Table of maximum gap near the Fermi level, maximum shift of a host atom and outward shift of the neighbours for silicon vacancies

This table collects our r2SCAN results for the maximum gap near the Fermi level, maximum shift of a host atom and outward shift of the neighbours of 15 silicon vacancies. We run all calculations in the unnamed plane-wave code.

| crystal | crystal structure | defect | max. gap near the Fermi level (eV) | max. shift of a host atom (Å) | mean outward shift of neighbours (Å) |
|---|---|---|---|---|---|
| YSiTe3 | – | Si vacancy, sheet, cell of 39 atoms | 0.78 | 1.509 | −0.54 |
| Si2Te | – | Si vacancy (next to 4 Si), sheet, cell of 23 atoms | 0.27 | 1.157 | −0.37 |
| SnSiO4 | C222_1 | Si vacancy, cell of 23 atoms | 1.23 | 0.953 | −0.29 |
| SiGeO4 | C2 | Si vacancy, cell of 35 atoms | 1.93 | 0.859 | −0.14 |
| InCuSiSe4 | I-4 | Si vacancy, cell of 34 atoms | 1.07 | 0.805 | −0.49 |
| SiO2 | Ima2 | Si vacancy, cell of 47 atoms | 3.97 | 0.777 | 0.10 |
| GaCuSiSe4 | I-4 | Si vacancy, cell of 34 atoms | 1.20 | 0.776 | −0.47 |
| LuScSi2O7 | C2 | Si vacancy, cell of 32 atoms | 3.45 | 0.700 | 0.20 |
| BaSi2 | P4_332 | Si vacancy, cell of 47 atoms | 0.23 | 0.577 | 0.08 |
| SiGe | P2_1 | Si vacancy (site 7 of 8), cell of 31 atoms | 0.21 | 0.348 | −0.18 |
| MgSiO3 | R3c | Si vacancy, cell of 39 atoms | 5.79 | 0.337 | 0.22 |
| SiC | P6_3mc | Si vacancy (site 3 of 3), cell of 47 atoms | 0.77 | 0.312 | 0.26 |
| Si3SnO8 | Immm | Si vacancy (site 1 of 2), cell of 47 atoms | 4.29 | 0.259 | 0.23 |
| SiC4 | R-3m | Si vacancy, cell of 69 atoms | 1.16 | 0.200 | −0.08 |
| Th2SiGeO8 | I-4m2 | Si vacancy, cell of 47 atoms | 3.83 | 0.102 | 0.08 |

The maximum shift of a host atom ranges from 0.102 Å for the Si vacancy in Th2SiGeO8 to 1.509 Å for the Si vacancy in YSiTe3. The maximum shift of a host atom tends to fall as the outward shift of the neighbours rises: where the outward shift of the neighbours is larger, the maximum shift of a host atom is mostly smaller. The Si vacancy in SiO2 and the Si vacancy in SiGe go against this tendency: the Si vacancy in SiO2 has the larger outward shift of the neighbours (0.10 Å against −0.18 Å), yet its maximum shift of a host atom is larger, 0.777 Å against 0.348 Å.